Notes on formation energy, volume per atom and net spin moment per atom of crystals that contain germanium

For 15 crystals that contain germanium I calculated the formation energy, volume per atom and net spin moment per atom with PBE, using VASP 6.6.1. The results are in the table. Mean atomic mass is taken from the formula and is not an output of the runs.

```
crystal	structure	formation energy (eV/atom)	volume per atom (Å³)	net moment per atom (μB)	mean atomic mass (u)
FeCoAuGe2	Pmma	-0.030	14.9	0.00	91.40
Ba2Co4Ge5	Cmcm	-0.390	18.4	0.00	79.41
Sc3Ni4Ge4	Immm	-0.736	15.2	0.00	60.01
Nb4FeGe	P4/mcc	-0.215	16.7	0.00	83.35
Y3Ni4Ge6	P2_1/m	-0.704	17.1	0.00	72.10
Fe2Rh3Ge3	Pbam	-0.234	13.7	0.00	79.79
Ti4Fe2Ge5	Ibam	-0.482	14.9	0.00	60.57
Sr3Co6Ge4P2	Immm	-0.571	17.3	0.10	64.60
V3Rh4Ge6	I4/mmm	-0.143	15.6	0.11	76.94
CoIrSiGe	Pmm2	-0.237	13.4	0.16	87.97
Ca5MnAl4Ge5	P3m1	-0.405	22.9	0.26	48.43
Zr2HfMn2Ge6	Pmmn	-0.428	17.0	0.35	82.42
FePt2Ge2	Cmcm	-0.274	16.2	0.52	118.25
LiFe3Co3Si3Ge	R3m	-0.341	11.8	0.53	46.20
SrFe9Ge4	I4/mcm	-0.130	14.1	1.27	62.91
```

Set side by side, the net spin moments per atom and formation energies of these crystals show no clear pattern.